A survey of distance to the site's neighbours and maximum atomic spin moment in point defects in crystals that contain vanadium

Below, 10 point defects in crystals that contain vanadium are compared by their distance to the site's neighbours and maximum atomic spin moment, each calculated with PBEsol as implemented in the unnamed code.

| crystal | crystal structure | defect | mean distance to neighbours (Å) | max. spin moment of an atom (μB) |
|---|---|---|---|---|
| Mg2VO3 | Immm | S-doped, cell of 36 atoms | 2.3078 | 2.08 |
| LuVO4 | I4_1/a | Ti-doped, cell of 24 atoms | 1.8298 | 0.12 |
| VTlO3 | Pbcm | N-doped, cell of 40 atoms | 1.7372 | 0.31 |
| VMnO4 | Cmmm | 12.5% Ti | 1.9379 | 2.29 |
| V2O5 | C2/c | 10% N | 1.8313 | 0.58 |
| Ba3V2O8 | R-3m | 3.12% P | 2.2124 | 0.38 |
| ScVO4 | I4_1/a | Cd-doped, cell of 24 atoms | 2.3093 | 0.60 |
| VO2 | P4_2/mnm | 25% Co | 1.8913 | 0.36 |
| VBrO | – | 25% Cl, sheet | 2.3763 | 1.76 |
| LaVO4 | I4_1/amd | Ti-doped, cell of 36 atoms | 1.8098 | 0.14 |

Broadly, crystals with a larger maximum atomic spin moment also tend to have a larger distance to the site's neighbours. VMnO4 with 12.5% Ti does not fit this tendency: its maximum atomic spin moment is larger than that of Cd-doped ScVO4 (2.29 μB against 0.60 μB), yet its distance to the site's neighbours is smaller (1.9379 Å against 2.3093 Å). The tendency fails for N-doped VTlO3 and Ti-doped LuVO4 too. Here N-doped VTlO3 is the one with the larger maximum atomic spin moment, 0.31 μB as opposed to 0.12 μB, while its distance to the site's neighbours is smaller than that of Ti-doped LuVO4 (1.7372 Å and 1.8298 Å). At one end of the range sits VBrO with 25% Cl, with a distance to the site's neighbours of 2.3763 Å. At the other end is N-doped VTlO3, with 1.7372 Å.